Computed minimum optical phonon frequency, elastic constant C12 and elastic constant C13 of crystals of three elements

MACE-MPA-0 calculations in MACE gave the minimum optical phonon frequency, elastic constant C12 and elastic constant C13 listed here for 11 crystals of three elements. The mean atomic mass was not calculated but followed from the formula.

| crystal | structure | min. optical phonon at Γ (cm⁻¹) | C12 (GPa) | mean atomic mass (u) | C13 (GPa) |
|---|---|---|---|---|---|
| Ti4NiRu5 | P4/mmm | 65 | 158 | 75.55 | 150.22 |
| YInO3 | R32 | 123 | 126 | 50.34 | 102.07 |
| Mg2BiBr | R-3m | −50 | 35 | 84.37 | 24.42 |
| CoNiP2 | P4/mmm | −117 | 143 | 44.89 | 136.02 |
| TiCrC | P3m1 | 183 | 95 | 37.29 | 146.15 |
| Zr6NbN7 | R-3m | 65 | 168 | 52.74 | 195.19 |
| NiRh2Ru | P3m1 | 97 | 197 | 91.40 | 155.61 |
| CaHfAs2 | R-3m | 115 | 33 | 92.10 | 47.01 |
| GePbO4 | I4_1md | 13 | −4 | 57.30 | 117.37 |
| Al5CuRu4 | P-6m2 | 54 | 84 | 60.27 | 129.83 |
| Hf6CO | P312 | 60 | 108 | 137.37 | 93.91 |

Of the crystals listed, TiCrC had the highest minimum optical phonon frequency, 183 cm⁻¹, and CoNiP2 the lowest minimum optical phonon frequency, −117 cm⁻¹. Across these crystals, the minimum optical phonon frequency showed no clear dependence on the elastic constant C13.

The phonon frequencies in the table were recorded with imaginary modes given as negative values. A negative value therefore indicated that the structure was unstable in this form.